### Crystals of space group P-3m1 that contain oxygen and their calculated density and volume per atom

Table 1 gives calculated values of density and volume per atom for 15 crystals of space group P-3m1 that contain oxygen. The calculations used PET-MAD-S 1.6 and were run in UPET. The mean atomic mass requires no calculation beyond the formula of each crystal.

```
crystal,density (g/cm³),volume per atom (Å³),mean atomic mass (u)
CsRe2BiO8,5.2,22.56,70.2
V2Tl4O7,7.2,18.36,79.3
K2Al2Sb2O7,3.7,17.04,37.5
La2O3,6.6,16.30,65.2
Ba3Nb2SnO9,6.2,15.40,57.4
ScInAg2O4,6.4,14.25,54.9
ReW2O9,7.2,13.50,58.2
Lu2O3,10.5,12.64,79.6
Sr2Li2Mg2O5,4.1,11.66,28.9
AlGaAg2O4,6.8,11.50,47.1
HfAl2CdO6,6.5,11.21,44.1
ScAl2InO6,4.8,10.61,31.0
NaLiNb2O4,5.7,10.25,35.0
ScAl3O6,3.8,9.72,22.2
Mg2ZnO3,4.7,9.45,27.0
```

Across the table, the volume per atom is largest for CsRe2BiO8 and smallest for Mg2ZnO3. The two values are 22.56 Å³ and 9.45 Å³. Where the mean atomic mass is higher, the volume per atom is usually larger as well.

A counterexample is found in Lu2O3 and K2Al2Sb2O7. With 79.6 u against 37.5 u, Lu2O3 has the higher mean atomic mass. With 12.64 Å³ against 17.04 Å³, its volume per atom is still smaller than that of K2Al2Sb2O7. The mean atomic mass is almost identical for V2Tl4O7 (79.3 u) and Lu2O3 (79.6 u). The volume per atom, by contrast, is 18.36 Å³ for V2Tl4O7 and 12.64 Å³ for Lu2O3.